Using PBEsol in the unnamed code, we calculate the density of states near the Fermi level and maximum shift of a host atom for each of 11 aluminium vacancies. The table shows the values.

| crystal | crystal structure | defect | DOS within 0.4 eV of the Fermi level (states/eV per atom) | max. shift of a host atom (Å) |
|---|---|---|---|---|
| Nb2AlC | P6_3/mmc | Al vacancy, cell of 31 atoms | 0.461 | 0.07 |
| NbAl6W | P4/mmm | Al vacancy (next to 8 Al, 2 Nb and 2 W), cell of 31 atoms | 0.280 | 0.15 |
| Al3GaSbN3 | – | Al vacancy (site 3 of 3), sheet, cell of 31 atoms | 0.289 | 0.62 |
| AlCo | C2/m | Al vacancy, cell of 35 atoms | 0.807 | 0.07 |
| AlGaSbP | R3m | Al vacancy, −2.25% biaxial strain in the (0001) plane, cell of 27 atoms | 0.156 | 0.47 |
| V2AlC | P6_3/mmc | Al vacancy, cell of 31 atoms | 0.623 | 0.06 |
| Al7Ni | C2/m | Al vacancy (next to 11 Al and 1 Ni), cell of 31 atoms | 0.421 | 0.32 |
| Al2CuAg | Pmmm | Al vacancy, cell of 31 atoms | 0.294 | 0.23 |
| La3AlO | Pm-3m | Al vacancy, cell of 39 atoms | 0.753 | 0.04 |
| Th2AlH4 | I4/mcm | Al vacancy, cell of 41 atoms | 0.376 | 0.08 |
| Al2Cu | Cmcm | Al vacancy (next to 6 Al and 6 Cu), cell of 35 atoms | 0.346 | 0.63 |

In most cases, a larger maximum shift of a host atom goes with a lower density of states near the Fermi level. The tendency does not hold for the Al vacancy in Al2Cu and the Al vacancy in NbAl6W. Although the Al vacancy in Al2Cu has the larger maximum shift of a host atom of the two, 0.63 Å against 0.15 Å, its density of states near the Fermi level of 0.346 states/eV per atom is higher than the 0.280 states/eV per atom of the Al vacancy in NbAl6W. The density of states near the Fermi level is highest for the Al vacancy in AlCo, at 0.807 states/eV per atom, and lowest for the Al vacancy in AlGaSbP, at 0.156 states/eV per atom.